Take 7 crystals of space group Pa-3. Their formation energy and volume per atom were worked out with PBE in Quantum ESPRESSO 7.5, and that is what the table shows. The mean atomic mass is just the formula worked out, not something the calculations produce.

```
crystal  mean atomic mass (u)  formation energy (eV/atom)  volume per atom (Å³)
PdTe2                     121                       -0.27                25.142
PdSe2                      88                       -0.25                20.538
PdS2                       57                       -0.20                17.656
ZrS2O6                     28                       -1.88                16.943
CoSe2                      72                       -0.26                16.457
SnS2O6                     31                       -1.21                14.839
FeS2                       40                       -0.52                13.132
```

The volume per atom and the mean atomic mass go the same way on the whole, in that the larger the one, the higher the other, as a rule rather than without fail. An exception is ZrS2O6: its volume per atom is larger than that of FeS2 (16.943 Å³ against 13.132 Å³), yet its mean atomic mass is lower (28 u against 40 u). If you split the table, the 3 crystals that contain palladium come to a mean volume per atom of 21.112 Å³, and the rest to 15.343 Å³.